**Comparison of density and volume per atom across crystals that contain nitrogen**

The table below lists the density and volume per atom of 8 crystals that contain nitrogen, as calculated with rVV10 in the unnamed plane-wave code. It should be kept in mind that the mean atomic mass depends only on the formula and is not a computed result.

<table>
<tr><th>crystal</th><th>structure</th><th>mean atomic mass (u)</th><th>density (g/cm³)</th><th>volume per atom (Å³)</th></tr>
<tr><td>CdCN2</td><td>R-3m</td><td>38</td><td>4.6</td><td>13.62</td></tr>
<tr><td>GaInSbN</td><td>P3m1</td><td>80</td><td>6.3</td><td>21.14</td></tr>
<tr><td>H4CSN2</td><td>Pmc2_1</td><td>10</td><td>1.5</td><td>10.68</td></tr>
<tr><td>AlB5N6</td><td>P-6m2</td><td>14</td><td>2.3</td><td>10.11</td></tr>
<tr><td>H9C14NO</td><td>P2_1/c</td><td>8</td><td>1.5</td><td>9.26</td></tr>
<tr><td>H6C12S4N2Cl2O</td><td>P-1</td><td>15</td><td>1.9</td><td>12.71</td></tr>
<tr><td>B3SbN4</td><td>Amm2</td><td>26</td><td>3.2</td><td>13.59</td></tr>
<tr><td>TeH4CN2</td><td>Pnma</td><td>21</td><td>2.6</td><td>13.70</td></tr>
</table>

As a rule, though not without exceptions, the mean atomic mass is higher for those crystals whose density is higher. The trend does not hold for AlB5N6 and H6C12S4N2Cl2O: although AlB5N6 has the higher density of the two (2.3 g/cm³ against 1.9 g/cm³), its mean atomic mass of 14 u is lower than the 15 u of H6C12S4N2Cl2O. That H6C12S4N2Cl2O is less dense than AlB5N6 follows from the volumes per atom, 12.71 Å³ and 10.11 Å³. The larger volume of H6C12S4N2Cl2O outweighs the effect of its heavier atoms. It should be kept in mind that such calculations cannot establish whether every crystal listed can be made. Some are known only on paper.